Calculated elastic constant C11 and longitudinal speed of sound of crystals of space group F-43m

For 10 crystals of space group F-43m, the elastic constant C11 and longitudinal speed of sound given below were obtained from PET-MAD-S 1.6 calculations carried out in UPET 0.3.1.

```
crystal    C11 (GPa)  longitudinal speed of sound (km/s)
HfTaAl4        281.1                               5.898
TiCu4Ru        298.8                               5.638
Li2AlRu        111.2                               5.597
YMgScOs        145.3                               4.280
Al5AgTe8        66.9                               3.918
KAgSnF6         74.3                               3.851
Na2CdGe         47.9                               3.535
CsNaGeCl6       36.1                               3.361
CaLiIn2         39.6                               3.008
CsNaGeBr6       28.5                               2.516
```

Elastic constant C11 and longitudinal speed of sound are positively correlated in this set: crystals whose elastic constant C11 is higher mostly have a higher longitudinal speed of sound. One exception concerns TiCu4Ru and HfTaAl4. The elastic constant C11 is higher for TiCu4Ru (298.8 GPa) than for HfTaAl4 (281.1 GPa), whereas the longitudinal speed of sound is lower for TiCu4Ru (5.638 km/s) than for HfTaAl4 (5.898 km/s). Separating the 3 crystals that contain germanium from the others gives mean elastic constants C11 of 37.5 GPa and 145.3 GPa, respectively.